### Crystals of space group R3m that contain phosphorus: band gap and lattice parameter a

Listed below are 7 crystals of space group R3m that contain phosphorus together with their band gap and lattice parameter a, each obtained from an AM05 calculation in SIESTA.

```
crystal     band gap (eV)  a (Å)
SnPbBiP             0.000  4.847
NiPO3               0.000  5.263
In5AsP4             0.303  4.219
Ga4InAs2P3          0.732  4.002
Al5AsP4             1.265  3.917
Ga5AsP4             1.299  3.907
In2SbP              0.000  4.413
```

Descending one group of the periodic table, as in the series Al5AsP4 1.265 eV, Ga5AsP4 1.299 eV, In5AsP4 0.303 eV, the band gap changes direction along the way. Crystals with a larger lattice parameter a tend, on the whole, to have a smaller band gap. If the table is divided according to whether the crystals contain arsenic, the 4 that do have a mean band gap of 0.900 eV and the rest 0.000 eV.